# Crystals that contain selenium, with calculated densities of states near the Fermi level

This table gives the densities of states near the Fermi level of 11 crystals that contain selenium. The values come from r2SCAN calculations run in GPAW. These calculations start from structures relaxed with PBEsol. The mean atomic mass was taken from the formula, not from the calculations.

```
crystal,mean atomic mass (u),DOS within 0.2 eV of the Fermi level (states/eV per atom)
GaAgTeSe (Pm),96.04,0.36
Ba2SrRuSe6 (R-3),93.72,0.54
Cu4SeSO2 (P2),49.65,0.42
NiCuSe2S2 (P2/m),57.38,0.53
Cu3Se2 (P-42_1m),69.72,0.82
Zn2SeS (R-3m),60.45,0.13
CoNiSe2 (P-3m1),68.89,0.78
Sc2ZrAs2Se2 (Pmmm),69.85,0.36
ZrTiSe4 (I-4m2),75.83,0.14
OsSe2 (rutile),116.06,0.31
CuSbSe2 (P3m1),85.81,0.47
```

The mean atomic mass and the density of states near the Fermi level show no clear relation in this table. The mean atomic mass is almost equal for CoNiSe2 (68.89 u) and Sc2ZrAs2Se2 (69.85 u). The density of states near the Fermi level is 0.78 states/eV per atom for CoNiSe2 and 0.36 states/eV per atom for Sc2ZrAs2Se2.